**Computed mean nearest-neighbour distance, bulk modulus and shear modulus for a set of crystals that contain phosphorus**

We calculated the mean nearest-neighbour distance, bulk modulus and shear modulus of 9 crystals that contain phosphorus with SevenNet-l3i5 in SevenNet 0.13.0. The results are collected in the table below. The mean atomic mass in the table is not a result of the calculations. It follows directly from the chemical formula.

```
crystal	mean atomic mass (u)	mean nearest-neighbour distance (Å)	bulk modulus (GPa)	shear modulus (GPa)
Al8SbAs3P4 (R3m)	42.9	2.4202	67.48	33
AlGa2P3 (P3m1)	43.2	2.3745	77.61	40
V6AlP (Pm-3)	45.5	2.3865	177.57	49
Al4SbAs2P (P3m1)	51.3	2.4750	62.42	29
Ga5As2P3 (R3m)	59.1	2.3994	65.89	35
Ga5SbAsPN2 (Cm)	60.4	2.1522	64.10	21
NbP (rock salt)	61.9	2.5402	150.88	38
NaTaP2 (R-3m)	66.5	2.6227	68.83	28
TaNb2VP4 (Cm)	67.7	2.4693	195.09	94
```

TaNb2VP4 has the highest shear modulus, 94 GPa. Ga5SbAsPN2 has the lowest, 21 GPa. As a rule of thumb for this table, the higher the shear modulus, the higher the bulk modulus. Not every pair of crystals follows it.

The tendency does not hold for Ga5As2P3 and NaTaP2. For Ga5As2P3, the shear modulus is 35 GPa and the bulk modulus is 65.89 GPa. For NaTaP2, they are 28 GPa and 68.83 GPa. So Ga5As2P3 has the higher shear modulus but the lower bulk modulus. For the 4 crystals that contain arsenic, the mean shear modulus is 30 GPa, compared with 50 GPa for the others.